### Band gaps across crystals that contain oxygen

We ran vdW-DF-C09 calculations in SIESTA on 11 crystals that contain oxygen, and what you see in the table are the resulting band gaps. Before these calculations, the crystal structures had already been relaxed with PBE. Unlike the other values, the mean atomic mass doesn't come from a calculation. The formula fixes it.

```
crystal	band gap (eV)	mean atomic mass (u)
SiO2 (C222_1)	5.921	20.0
LaScAl2O6 (P-3m1)	3.434	33.4
LaYAl2O6 (P-3m1)	3.333	37.8
SiGeO4 (P2/c)	2.623	27.5
ZrTiO4 (P2_1)	2.574	33.8
Mg3SnO4 (C2/m)	1.147	32.0
CuGeO2 (P4/nmm)	0.000	42.0
Sr4CuAgO8 (C2/m)	0.000	46.4
TaWO4 (Cmmm)	0.000	71.5
Sr2VSbO6 (Pm)	0.000	44.4
ScInO3 (R3m)	0.000	41.6
```

Now compare mean atomic mass with band gap: crystals with a higher mean atomic mass mostly have a smaller band gap. If you compare LaYAl2O6 with Mg3SnO4, it goes against the trend. LaYAl2O6 has the higher mean atomic mass (37.8 u against 32.0 u), and still its band gap (3.333 eV) is larger than that of Mg3SnO4 (1.147 eV). Going by the trend, LaScAl2O6 has the higher mean atomic mass, 33.4 u against 27.5 u for SiGeO4, so one would expect the usual ordering in band gap. It does not hold here either, since 3.434 eV for LaScAl2O6 is larger than 2.623 eV for SiGeO4.